**Results for point defects in crystals that contain arsenic: distance to the site's neighbours and change in volume per atom**

Below are the distance to the site's neighbours and change in volume per atom for 9 point defects in crystals that contain arsenic. I obtained every value from LDA calculations run in CP2K.

\begin{tabular}{lrrrr}
\hline
crystal & crystal structure & defect & mean distance to neighbours (Å) & change in volume (\%) \\
\hline
AlGaAsP & Pmm2 & 25\% Zn & 2.3608 & -0.688 \\
GaIn2SbAs2 & P3m1 & Ge-doped, cell of 24 atoms & 2.5060 & -0.678 \\
Ga3As2P & Pmm2 & Si-doped, cell of 24 atoms & 2.3614 & -0.368 \\
Ga2In2As3P & R3m & 16.7\% Ge & 2.5671 & -0.191 \\
GaInSbAs & R3m & 25\% Zn, +1.5\% biaxial strain in the (0001) plane & 2.5590 & 0.038 \\
Ga3AlAs4 & Pmm2 & Ge-doped, cell of 32 atoms & 2.4846 & 1.026 \\
In3AsP2 & Pmm2 & Se-doped, cell of 24 atoms & 2.7057 & 2.334 \\
In4As3P & Amm2 & 16.7\% Sn & 2.6935 & 2.571 \\
B4AsN3 & Pmm2 & 6.25\% Ge & 1.8528 & 4.388 \\
\hline
\end{tabular}

Se-doped In3AsP2 comes out with the largest distance to the site's neighbours in the table, 2.7057 Å, while the smallest distance to the site's neighbours, 1.8528 Å, belongs to B4AsN3 with 6.25% Ge. The values of change in volume per atom do not follow the distance to the site's neighbours in any obvious way. Among the crystals that contain indium, 5 in all, the distance to the site's neighbours averages 2.6063 Å, against 2.2649 Å for the others.